### Computed mean nearest-neighbour distance and surface energy of films with (100) faces that contain palladium

Using PET-OMat-S in UPET 0.3.1, we computed the mean nearest-neighbour distance and surface energy of 11 films with (100) faces that contain palladium. The table summarizes these results.

```
crystal        crystal structure    film  mean nearest-neighbour distance (Å)  surface energy (J/m²)
AuPdSn8(100)                C222   9.9 Å                                 2.77                    0.5
LaPd2Sb2(100)             P4/nmm   4.6 Å                                 2.73                    0.6
InPd2Sb(100)                Pmma  10.5 Å                                 2.72                    0.5
PdSn(100)                   Pnma  12.3 Å                                 2.71                    1.0
SrPd2Ge2(100)             I4/mmm   4.4 Å                                 2.60                    0.7
PdRuGe2(100)                P2_1  14.7 Å                                 2.53                    0.9
Ni3Pd(100)                  Pmmn   6.2 Å                                 2.51                    1.7
Ni5Pd(100)                  C2/m  12.4 Å                                 2.48                    2.1
PdSi(100)                   Pnma   8.4 Å                                 2.42                    1.4
Co6Pd(100)                  C2/m  11.7 Å                                 2.41                    2.5
CoPdAs(100)                 Pnma  13.0 Å                                 2.38                    1.3
```

In most cases, the crystals with a higher surface energy have a smaller mean nearest-neighbour distance. Ni5Pd(100) and CoPdAs(100) run against this trend. Ni5Pd(100) has the higher surface energy (2.1 J/m² against 1.3 J/m²). Yet its mean nearest-neighbour distance is larger (2.48 Å against 2.38 Å). At 2.77 Å, AuPdSn8(100) shows the largest mean nearest-neighbour distance of the set. CoPdAs(100) shows the smallest, with 2.38 Å.